The table lists the band gap, surface energy and electron affinity of 7 films that contain chlorine. All values were calculated with PBEsol in Quantum ESPRESSO 7.5.

```
crystal,crystal structure,film,band gap (eV),surface energy (J/m²),electron affinity (eV)
CuCl(10-10),wurtzite,6.4 Å,1.35,0.08,3.7
Cs2SnBrCl5(100),I4mm,11.1 Å,2.37,0.09,4.6
Rb2CdCl4(100),I4/mmm,10.4 Å,3.23,0.15,3.0
Li2HCl(10-10),R-3m,3.8 Å,3.34,0.31,2.2
RbK5Cl6(010),C2/m,20.0 Å,4.42,0.28,1.4
RbK2Cl3(110),I4/mmm,12.7 Å,4.91,0.12,1.2
CaCl2(311),fluorite,10.0 Å,5.14,0.26,2.8
```

The electron affinity is largest for Cs2SnBrCl5(100) (4.6 eV) and smallest for RbK2Cl3(110) (1.2 eV). Crystals with a larger electron affinity mostly have a smaller band gap.

CaCl2(311) is an exception. Its electron affinity is larger than that of RbK5Cl6(010) (2.8 eV against 1.4 eV). But its band gap is larger: 5.14 eV against 4.42 eV. Split the table into the 3 crystals that contain rubidium and the rest. The mean electron affinity is 1.9 eV for the first group and 3.3 eV for the second.